# Calculated maximum zone-centre phonon frequency without LO shift, band gap and minimum optical phonon frequency of crystals of space group R3m that contain nitrogen

Here you will find 13 crystals of space group R3m that contain nitrogen with their maximum zone-centre phonon frequency without LO shift, band gap and minimum optical phonon frequency, each value calculated using PBEsol as implemented in GPAW.

```
crystal  max. phonon at Γ, no LO shift (cm⁻¹)  band gap (eV)  min. optical phonon at Γ (cm⁻¹)
NaCNO                                  2250.4          4.418                           117.32
NaCSN                                  2051.2          3.651                            87.33
NaSeCN                                 2028.8          3.065                            51.39
KNO3                                   1370.0          3.030                            92.86
CdSiN2                                 1064.1          0.000                           114.86
AlBN2                                  1026.1          3.011                           299.21
AlBAsN                                  870.2          0.154                           151.27
MgGeN2                                  836.2          0.151                           148.92
ZnGeN2                                  781.8          0.000                           118.94
MgSnN2                                  667.4          0.000                           119.08
Al2PN                                   647.2          0.000                           146.32
ScInN2                                  589.1          1.273                           106.24
ZnCdNCl                                 508.1          0.000                            50.95
```

There is a general tendency for a larger band gap to go with a higher maximum zone-centre phonon frequency without LO shift. Do not expect it to hold for every pair. The trend does not hold for ScInN2 compared with CdSiN2. Although ScInN2 has the larger band gap, 1.273 eV against 0.000 eV, its maximum zone-centre phonon frequency without LO shift of 589.1 cm⁻¹ is lower than the 1064.1 cm⁻¹ of CdSiN2. The band gap barely separates NaSeCN from AlBN2, 3.065 eV against 3.011 eV, while the maximum zone-centre phonon frequency without LO shift does: 2028.8 cm⁻¹ for NaSeCN and 1026.1 cm⁻¹ for AlBN2.

Keep in mind that such calculations say nothing about whether each of these crystals can actually be made. Some are known only from calculations.